**Data set: Fermi velocity and basal-plane Drude plasma energy of crystals that contain carbon**

The data set covers 14 crystals that contain carbon. Their Fermi velocity and basal-plane Drude plasma energy are computed values, from r2SCAN calculations run in the unnamed code. Structures were taken as relaxed with PBEsol prior to the calculations reported here. Mean atomic masses are included for reference and are derived from the formulae, not from the calculations.

```
crystal  structure  mean Fermi velocity (×10⁵ m/s)  basal-plane Drude plasma energy (eV)  mean atomic mass (u)
Hf2PC         R-3m                             7.4                                 6.032                 99.99
TiMoC          R3m                             2.7                                 3.251                 51.94
NbAlPC        P3m1                             5.5                                 3.721                 40.72
NbAlCN        P3m1                             2.3                                 3.315                 36.48
Hf2CN         R-3m                             9.5                                 7.131                 95.75
Hf2BC         R-3m                             6.3                                 6.388                 94.95
MoSiC2       P-4m2                             3.9                                 5.686                 37.01
LaC2        I4/mmm                             7.7                                 5.383                 54.31
NbSiC2       P-4m2                             3.5                                 5.043                 36.25
TaSiC2        R-3m                             7.0                                 5.636                 58.26
YC2         I4/mmm                             9.7                                 6.551                 37.64
TaSiC2       P-4m2                             4.2                                 5.085                 58.26
LuC2        I4/mmm                            10.6                                 7.048                 66.33
Hf2CO         R-3m                             7.5                                 7.085                 96.25
```

The values of basal-plane Drude plasma energy span from 3.251 eV (TiMoC) up to 7.131 eV (Hf2CN). In most cases, the entries with a higher basal-plane Drude plasma energy are also those with a higher Fermi velocity. The trend does not hold for Hf2BC and LaC2. Although Hf2BC has the higher basal-plane Drude plasma energy of the two (6.388 eV versus 5.383 eV), its Fermi velocity of 6.3 ×10⁵ m/s is lower than that of LaC2 (7.7 ×10⁵ m/s). Splitting the table, the 3 crystals that contain niobium average 4.026 eV in basal-plane Drude plasma energy, and the remainder 5.934 eV.